**A table of crystals of space group R3c with their Debye temperature and lattice parameter c**

We list below the Debye temperature and lattice parameter c of 7 crystals of space group R3c. None of these numbers is measured: all come from LDA calculations run in CP2K.

```
crystal	elastic Debye temperature (K)	c (Å)
GaInS3	285.6	16.88
YInO3	431.1	14.58
AlGaS3	460.4	16.30
YGaO3	512.2	13.19
ScInO3	522.0	14.28
AlInO3	635.1	13.19
ScAlO3	797.5	12.97
```

Of all the crystals in the table, GaInS3 has the largest lattice parameter c, 16.88 Å, and ScAlO3 the smallest, 12.97 Å. In most of the table, the Debye temperature falls as the lattice parameter c rises, so that a larger lattice parameter c tends to come with a lower Debye temperature. AlGaS3 and YInO3 go against this. Although AlGaS3 has the larger lattice parameter c of the two (16.30 Å and 14.58 Å), its Debye temperature of 460.4 K is higher than the 431.1 K of YInO3. Of the crystals in the table, 3 contain gallium. Their mean lattice parameter c is 15.46 Å, while that of the others is 13.75 Å.